This table lists the band gap and lattice parameter a of 8 crystals of space group Imm2 that contain selenium, calculated with LDA in SIESTA 5.4.2. Measured band gaps are usually larger than those obtained with LDA.

```json
[
  {"crystal": "Ca3MgSe4", "band gap (eV)": 2.10, "a (Å)": 4.71},
  {"crystal": "MnZnCdSe3", "band gap (eV)": 0.27, "a (Å)": 4.10},
  {"crystal": "In2Se3", "band gap (eV)": 0.00, "a (Å)": 4.04},
  {"crystal": "Nb2WSnSe8", "band gap (eV)": 0.00, "a (Å)": 3.42},
  {"crystal": "Ti2SeS", "band gap (eV)": 0.00, "a (Å)": 3.29},
  {"crystal": "MgCdHg3Se5", "band gap (eV)": 0.00, "a (Å)": 4.30},
  {"crystal": "ZrNb2WSe8", "band gap (eV)": 0.00, "a (Å)": 3.42},
  {"crystal": "Hf2SeS", "band gap (eV)": 0.00, "a (Å)": 3.39}
]
```

Across the table, the lattice parameter a mostly rises with the band gap, though not in every case. The tendency does not hold for MnZnCdSe3 and MgCdHg3Se5. Although the band gap of MnZnCdSe3 is larger (0.27 eV compared with 0.00 eV), its lattice parameter a, 4.10 Å, is smaller than that of MgCdHg3Se5, 4.30 Å. Of the crystals listed, Ca3MgSe4 has the largest lattice parameter a (4.71 Å) and Ti2SeS the smallest (3.29 Å).